Table of effective hole mass and minimum direct gap for crystals of space group P2/m that contain sulfur

Using GPAW and GLLB-SC, we calculated the effective hole mass and minimum direct gap for 9 crystals of space group P2/m that contain sulfur, and the table shows the results. For the geometry, an earlier relaxation with PBE+D3(BJ) was used. Unlike the other properties, the mean atomic mass needs no calculation beyond simple arithmetic, since it comes straight from the formula.

| crystal | hole mass (mₑ) | mean atomic mass (u) | minimum direct gap (eV) |
|---|---|---|---|
| W2Se3S | 0.826 | 106 | 1.53 |
| W2SeS3 | 0.711 | 90 | 1.72 |
| PtSnSe2S2 | 0.325 | 89 | 0.90 |
| HfPtS4 | 0.570 | 84 | 1.43 |
| Hf3PtS8 | 0.602 | 82 | 1.82 |
| ZrHfSe2S2 | 0.533 | 82 | 1.29 |
| Hf3SnS8 | 0.715 | 76 | 1.90 |
| ZrHfS4 | 0.715 | 66 | 1.83 |
| TiPtS4 | 0.494 | 62 | 0.81 |

The minimum direct gap generally follows the effective hole mass. Crystals with a larger effective hole mass mostly show a larger minimum direct gap, even if not all of them do. Not every crystal fits. W2Se3S has an effective hole mass of 0.826 mₑ and Hf3PtS8 one of 0.602 mₑ, so the effective hole mass of W2Se3S is larger. Yet the minimum direct gap of W2Se3S is smaller: 1.53 eV against 1.82 eV.